Exercise: defect formation energy, density of states near the Fermi level and outward shift of the neighbours for silver vacancies in crystals that contain silver

The defect formation energy, density of states near the Fermi level and outward shift of the neighbours of 8 silver vacancies in crystals that contain silver were calculated with PBEsol. The program was VASP. The results are in the table.

```
crystal    crystal structure                                                      defect  defect formation energy (eV)  DOS within 0.4 eV of the Fermi level (states/eV per atom)  mean outward shift of neighbours (Å)
SrAg4SbAs                R3m                  Ag vacancy (6-fold site), cell of 27 atoms                           0.3                                                       0.18                                  −0.2
LiAg3               P6_3/mmc                                Ag vacancy, cell of 23 atoms                           0.9                                                       0.28                                   0.0
Al3Cu2Ag                P2/m                                Ag vacancy, cell of 35 atoms                           0.7                                                       0.33                                   0.0
MgAg2                   Cmcm                                Ag vacancy, cell of 35 atoms                           0.7                                                       0.33                                   0.0
Na3In2Ag               Fd-3m                                Ag vacancy, cell of 23 atoms                           0.8                                                       0.35                                   0.0
Al3CoAg2                P3m1  Ag vacancy (next to 6 Ag, 3 Al and 3 Co), cell of 23 atoms                           1.0                                                       0.58                                  −0.1
AgW3              Cu3Au type                                Ag vacancy, cell of 31 atoms                           4.3                                                       0.62                                   0.0
Ta3Ag                  Pm-3n                                Ag vacancy, cell of 31 atoms                           2.5                                                       1.07                                  −0.1
```

The density of states near the Fermi level ranges from 0.18 states/eV per atom for the Ag vacancy in SrAg4SbAs to 1.07 states/eV per atom for the Ag vacancy in Ta3Ag. Sort the crystals by density of states near the Fermi level. The defect formation energy then mostly grows as well. So a higher density of states near the Fermi level tends to mean a higher defect formation energy. The Ag vacancy in Al3Cu2Ag has a higher density of states near the Fermi level than the Ag vacancy in LiAg3 (0.33 states/eV per atom against 0.28 states/eV per atom). Yet its defect formation energy is lower: 0.7 eV against 0.9 eV. Each defect is neutral. Its energy assumes that atoms are exchanged with the pure elements.